All values of defect formation energy and maximum shift of a host atom in this table come from PET-OMat-S calculations performed with UPET 0.3.1 on 19 point defects in crystals that contain tellurium.

```
crystal       crystal structure                                                                                      defect  defect formation energy (eV)  max. shift of a host atom (Å)
HgCdTe2                      Cm                                                  Te vacancy (site 6 of 6), cell of 35 atoms                         1.373                          2.463
AlGaTe2                       –                                   Ga-on-Te antisite (next to 3 Ga), sheet, cell of 36 atoms                         2.075                          0.221
ScSbTe2Se                   R3m  Sb-on-Te antisite (next to 3 Sb), −1% biaxial strain in the (0001) plane, cell of 35 atoms                         0.086                          0.149
Mg4Te3Se                     Cm                                                                Se vacancy, cell of 31 atoms                         4.083                          0.718
BiSbTe2Se                     –                                                  Te-on-Sb antisite, sheet, cell of 20 atoms                         1.000                          0.400
Pb5Te2Se3                  R-3m                                                         Pb-on-Te antisite, cell of 30 atoms                         2.213                          0.037
KScTeS                      R3m                                                           Sc interstitial, cell of 29 atoms                         1.962                          0.327
HgTe                   wurtzite                                                                Hg vacancy, cell of 35 atoms                         1.222                          0.267
Zn4TeSe3                  P-43m                                                         Se-on-Te antisite, cell of 32 atoms                        -0.574                          0.127
Be4TeSe3                  P-43m                                                           Se interstitial, cell of 33 atoms                         2.669                          1.121
Mg3Cu2As2Te              P4/mmm                                                                Te vacancy, cell of 31 atoms                         2.040                          0.453
Mg2Zn3TeSe4                 R3m                                           Te-on-Se antisite (site 4 of 4), cell of 40 atoms                         0.933                          0.149
LaSbTe                   P4/nmm                                                         Sb-on-Te antisite, cell of 24 atoms                         1.745                          0.027
CdSnTe2                    Cmmm                                           Sn-on-Te antisite (site 4 of 4), cell of 24 atoms                         1.230                          0.482
Bi2Sb2Te3Se3                  –                          Te-on-Se antisite (next to 3 Bi and 3 Sb), sheet, cell of 20 atoms                         0.345                          0.158
BaTe                  CsCl type                                                           Te interstitial, cell of 33 atoms                         3.857                          0.814
Mg7Te6Se                   R-3m                                                  Mg vacancy (site 4 of 4), cell of 41 atoms                         2.427                          0.089
Bi3SbTe6                      –                                    Sb-on-Bi antisite (site 2 of 3), sheet, cell of 20 atoms                         0.228                          0.087
CsTeSeO6                   Imma                                                                Cs vacancy, cell of 35 atoms                         4.381                          0.108
```

The lowest defect formation energy is found for the Se-on-Te antisite in Zn4TeSe3 (-0.574 eV), the highest defect formation energy for the Cs vacancy in CsTeSeO6 (4.381 eV). For these entries, knowing the maximum shift of a host atom does not allow the defect formation energy to be judged in any clear way. Averaged over the 3 entries that contain bismuth, the defect formation energy is 0.524 eV, whereas the remaining crystals average 1.983 eV.

Only neutral defects are considered here, and the atoms involved are exchanged with the pure elements.